**Carbon-doped crystals that contain nitrogen: distance to the site's neighbours, substitution energy, change in volume per atom and density of states near the Fermi level**

Below are the distance to the site's neighbours, substitution energy, change in volume per atom and density of states near the Fermi level of 6 carbon-doped crystals that contain nitrogen, as calculated using HSE06 in the unnamed code.

| crystal | crystal structure | defect | mean distance to neighbours (Å) | substitution energy (eV) | change in volume (%) | DOS within 0.4 eV of the Fermi level (states/eV per atom) |
|---|---|---|---|---|---|---|
| Sc3GeN2 | P6_3/mmc | C-doped, cell of 36 atoms | 2.252 | 2.40 | 1.1 | 0.2 |
| Zr3InN2 | P6_3/mmc | C-doped, cell of 36 atoms | 2.280 | 1.35 | 0.6 | 0.4 |
| Zr2InN | P6_3/mmc | C-doped, cell of 32 atoms | 2.270 | 1.13 | 0.6 | 0.3 |
| Nb4N5 | I4/m | C-doped, cell of 36 atoms | 2.144 | 1.52 | 0.4 | 0.2 |
| Hf5N4 | R-3m | C-doped, cell of 36 atoms | 2.260 | 0.97 | 0.4 | 0.3 |
| Hf4InN3 | P6_3/mmc | C-doped, cell of 48 atoms | 2.237 | 0.80 | 0.3 | 0.2 |

The data suggest that the substitution energy is generally higher for crystals with a larger change in volume per atom. Compare C-doped Zr2InN with C-doped Nb4N5: change in volume per atom 0.6 % against 0.4 %, substitution energy 1.13 eV against 1.52 eV. Here the larger change in volume per atom comes with a lower substitution energy, contrary to the tendency. Splitting the table, the 3 crystals that contain indium give a mean substitution energy of 1.09 eV and the others 1.63 eV. The substitution energy ranges from 0.80 eV for C-doped Hf4InN3 to 2.40 eV for C-doped Sc3GeN2.

The defects carry no charge, and the energies quoted assume atoms are exchanged with the pure elements.